Crystals that contain titanium, effective electron mass, formation energy and mean nearest-neighbour distance

This entry collects 13 crystals that contain titanium. For each one I list the effective electron mass, formation energy and mean nearest-neighbour distance, calculated in VASP 6.6.1 at the r2SCAN level.

| crystal | electron mass (mₑ) | formation energy (eV/atom) | mean nearest-neighbour distance (Å) |
|---|---|---|---|
| TiSiO4 (P321) | 2.44 | −3.1153 | 1.694 |
| TiSnO3 (Amm2) | 1.11 | −2.4796 | 1.923 |
| Ti3Cd2O8 (R-3m) | 0.54 | −2.6351 | 1.988 |
| Ti4Pb2Cl2O9 (C2/m) | 3.87 | −2.6961 | 2.047 |
| TiSn2Pb3O9 (Pm) | 0.45 | −1.9257 | 2.066 |
| ZrTi2Pb3O9 (Cmmm) | 0.75 | −2.6103 | 2.095 |
| CaZrTiPbO6 (I-4) | 1.04 | −3.0789 | 2.095 |
| ZrTiGe2O6 (Fm-3m) | 0.29 | −2.1718 | 2.118 |
| HfTiPb2O6 (Fm-3m) | 0.85 | −2.7138 | 2.145 |
| TiCu4GeS6 (Cm) | 0.65 | −0.6627 | 2.256 |
| Zr3TiCo4Sb4 (P-43m) | 1.71 | −0.7488 | 2.592 |
| TiRuTe (half-Heusler) | 0.65 | −0.6921 | 2.644 |
| ZrTi3Pd4Sn4 (P-43m) | 0.83 | −0.6908 | 2.684 |

I get the lowest formation energy for TiSiO4 (−3.1153 eV/atom) and the highest formation energy for TiCu4GeS6 (−0.6627 eV/atom). The formation energy and the mean nearest-neighbour distance tend to rise together in this table, although a few rows break the pattern.

One exception is TiSnO3: its formation energy is higher than that of CaZrTiPbO6 (−2.4796 eV/atom against −3.0789 eV/atom), yet its mean nearest-neighbour distance is smaller (1.923 Å against 2.095 Å). I split the table: the 9 crystals that contain oxygen average −2.6030 eV/atom in formation energy, the remaining ones −0.6986 eV/atom. Similar formation energy, different mean nearest-neighbour distance: TiSiO4 has −3.1153 eV/atom and 1.694 Å, CaZrTiPbO6 has −3.0789 eV/atom and 2.095 Å. A caveat: calculations of this kind don't show which of these crystals can be made, and a few exist only in theory.